**Ionisation energy, electron affinity and minimum direct gap for a set of films with (10-10) faces**

For 8 films with (10-10) faces, the ionisation energy, electron affinity and minimum direct gap below were computed with HSE06@PBE using GPAW. Each structure was first relaxed with PBEsol.

```
crystal             crystal structure              film  ionisation energy (eV)  electron affinity (eV)  minimum direct gap (eV)
LiAuF6(10-10)                     R-3             5.8 Å                   9.771                    6.90                     2.88
BaCl2(10-10)                    P-62m            13.9 Å                   7.828                    1.77                     6.06
AgCl(10-10)                  wurtzite            14.6 Å                   7.483                    4.72                     2.77
CdSe(10-10)                  wurtzite            14.9 Å                   6.209                    4.40                     1.81
SiC(10-10)                     P6_3mc  10.7 Å, H-capped                   5.601                    2.03                     3.57
AlGa3In2As6(10-10)               P31m            12.3 Å                   5.315                    3.68                     1.64
BaP2C(10-10)                     R-3m             9.0 Å                   4.766                    3.36                     1.57
BaNaBi(10-10)                   P-62m            22.3 Å                   2.986                    2.18                     0.80
```

Where the ionisation energy is higher, the minimum direct gap tends to be larger too. AgCl(10-10) goes against this: its ionisation energy is higher than that of SiC(10-10) (7.483 eV against 5.601 eV), yet its minimum direct gap is smaller (2.77 eV against 3.57 eV).